A table of point defects in crystals that contain tin with distance to the site's neighbours and substitution energy

The table below has 8 point defects in crystals that contain tin in it. The columns are distance to the site's neighbours and substitution energy. None of it is measured. It all comes from r2SCAN runs in the unnamed code.

| crystal | crystal structure | defect | mean distance to neighbours (Å) | substitution energy (eV) |
|---|---|---|---|---|
| Cu2ZnSnS4 | I-42m | Fe-doped, cell of 32 atoms | 2.309 | 0.748 |
| SiGe6Sn | P3m1 | Sb-doped, cell of 32 atoms | 2.636 | 0.548 |
| ThSnI6 | P-31c | Y-doped, cell of 32 atoms | 3.040 | 0.998 |
| SnO2 | Pa-3 | Ta-doped, cell of 24 atoms | 2.018 | −2.801 |
| La3Co4Sn13 | Pm-3n | In-doped, cell of 40 atoms | 3.293 | −0.148 |
| ZnIn2SnAs4 | I-42m | Cd-doped, cell of 32 atoms | 2.628 | 0.259 |
| SiGe2Sn | P-4m2 | C-doped, cell of 32 atoms | 2.138 | 1.831 |
| Cu2ZnSnSe4 | I-42m | Si-doped, cell of 32 atoms | 2.389 | 2.434 |

Which crystal has the highest substitution energy? That's Si-doped Cu2ZnSnSe4, at 2.434 eV. The lowest belongs to Ta-doped SnO2, at −2.801 eV. What about the substitution energy and the distance to the site's neighbours? In this table I don't see a clear link between them.

These are neutral defects. Any atom added or removed comes from or goes to the pure element.